Films that contain germanium and their work function and density of states near the Fermi level

Below are 10 films that contain germanium. We calculated their work function and density of states near the Fermi level with PBEsol, using GPAW 26.7.0.

\begin{tabular}{lrrrr}
\hline
crystal & crystal structure & film & work function (eV) & DOS within 0.2 eV of the Fermi level (states/eV per atom) \\
\hline
WGe2(110) & I4/mmm & 4.7 Å & 4.61 & 0.92 \\
TaSiGe(0001) & P3\_212 & 6.7 Å & 4.32 & 0.75 \\
W2MoSi5Ge(010) & Cm & 6.8 Å & 4.39 & 0.73 \\
RhGe(100) & Pnma & 8.5 Å & 4.73 & 0.67 \\
HfNiGe2(100) & Pmn2\_1 & 5.8 Å & 4.38 & 0.62 \\
YAl2Ge2(11-20) & P-3m1 & 8.5 Å & 4.03 & 0.59 \\
ScTaGe4(110) & F222 & 8.8 Å & 4.20 & 0.56 \\
Ni2SiGe(010) & P2\_1/m & 5.1 Å & 4.66 & 0.46 \\
AuGe2(311) & fluorite & 3.7 Å & 4.79 & 0.39 \\
SiGe3SnPb2C(010) & Amm2 & 16.6 Å & 4.33 & 0.30 \\
\hline
\end{tabular}

- AuGe2(311) has the largest work function in the table, with 4.79 eV. YAl2Ge2(11-20) has the smallest work function, with 4.03 eV.
- In this table, work function and density of states near the Fermi level show no clear relation.
- Compare TaSiGe(0001) and SiGe3SnPb2C(010). The work function is nearly equal (4.32 eV and 4.33 eV). The density of states near the Fermi level, however, is 0.75 states/eV per atom and 0.30 states/eV per atom.